The table lists the change in volume per atom, maximum gap near the Fermi level and distance to the site's neighbours of 11 point defects in crystals that contain carbon, calculated with PBE in GPAW 26.7.0.

| crystal | crystal structure | defect | change in volume (%) | max. gap near the Fermi level (eV) | mean distance to neighbours (Å) |
|---|---|---|---|---|---|
| C | diamond | B-doped, cell of 32 atoms | 0.9 | 3.95 | 1.595 |
| SnC | zinc blende | 6.25% B | -4.5 | 0.75 | 1.783 |
| SiC7 | P-42m | Ge-doped, −1% biaxial strain in the (001) plane, cell of 32 atoms | 0.6 | 2.39 | 1.814 |
| Si6GeC5 | P31m | B-doped, cell of 36 atoms | 1.0 | 1.14 | 1.964 |
| Si4SnC5 | P3m1 | Ga-doped, cell of 40 atoms | -1.5 | 0.95 | 2.026 |
| Ti2Si3C5 | P3m1 | Ta-doped, cell of 30 atoms | 0.8 | 0.81 | 2.040 |
| SiSnC2 | P3m1 | 25% Ga | 2.8 | 0.82 | 2.081 |
| GeSiC2 | R3m | In-doped, cell of 28 atoms | 2.9 | 0.29 | 2.209 |
| SiPbC2 | R3m | 14.3% Bi, −1% biaxial strain in the (0001) plane | 1.1 | 0.28 | 2.259 |
| Ga2CS | P3m1 | 12.5% Cd, +2% biaxial strain in the (0001) plane | 2.0 | 0.41 | 2.261 |
| HfSiC2 | R3m | 7.14% P, +2.25% biaxial strain in the (0001) plane | 2.4 | 0.73 | 2.392 |

In most cases, the crystals with the larger distance to the site's neighbours have the smaller maximum gap near the Fermi level. Ga-doped Si4SnC5 and SnC with 6.25% B run against this tendency. Ga-doped Si4SnC5 has the larger distance to the site's neighbours of the two (2.026 Å against 1.783 Å), yet its maximum gap near the Fermi level is larger (0.95 eV against 0.75 eV). The maximum gap near the Fermi level is largest for B-doped C and smallest for SiPbC2 with 14.3% Bi.